Maximum atomic spin moment and volume per atom of crystals that contain cobalt

We calculated the maximum atomic spin moment and volume per atom of 9 crystals that contain cobalt with PBE. The runs were done in VASP. The table shows the results. The mean atomic mass comes from the formula, not from the calculations.

| crystal | structure | mean atomic mass (u) | max. spin moment of an atom (μB) | volume per atom (Å³) |
|---|---|---|---|---|
| Ti2CoCu | P4/nmm | 54.55 | 1.29 | 13.99 |
| NbCo2 | CdI2 type | 70.26 | 1.51 | 13.65 |
| Ca2Co12As7 | P-3 | 62.47 | 0.37 | 13.52 |
| SrCoO2 | P4/mmm | 44.64 | 1.82 | 13.32 |
| CoIrBi2O6 | P4mm | 76.51 | 2.18 | 13.25 |
| Ce2ZrCoO6 | Fm-3m | 52.64 | 1.13 | 12.59 |
| Lu5Co19B6 | P6/mmm | 68.65 | 1.62 | 11.74 |
| Fe2Co7Pd | P3m1 | 63.06 | 2.46 | 11.57 |
| Co7AgO8 | R-3m | 40.52 | 2.44 | 9.76 |

Crystals with a larger volume per atom mostly have a smaller maximum atomic spin moment. The tendency does not hold for Ti2CoCu and Ca2Co12As7. The volume per atom of Ti2CoCu is larger (13.99 Å³, against 13.52 Å³ for Ca2Co12As7). Its maximum atomic spin moment is larger (1.29 μB, against 0.37 μB). NbCo2 and Ce2ZrCoO6 are another exception. NbCo2 has the larger volume per atom (13.65 Å³ against 12.59 Å³), but its maximum atomic spin moment is larger: 1.51 μB against 1.13 μB. Compare NbCo2 (volume per atom 13.65 Å³) with Ca2Co12As7 (volume per atom 13.52 Å³). The volume per atom is nearly the same. The maximum atomic spin moment is not: 1.51 μB against 0.37 μB. The largest value of the maximum atomic spin moment is 2.46 μB, for Fe2Co7Pd. The smallest is 0.37 μB, for Ca2Co12As7.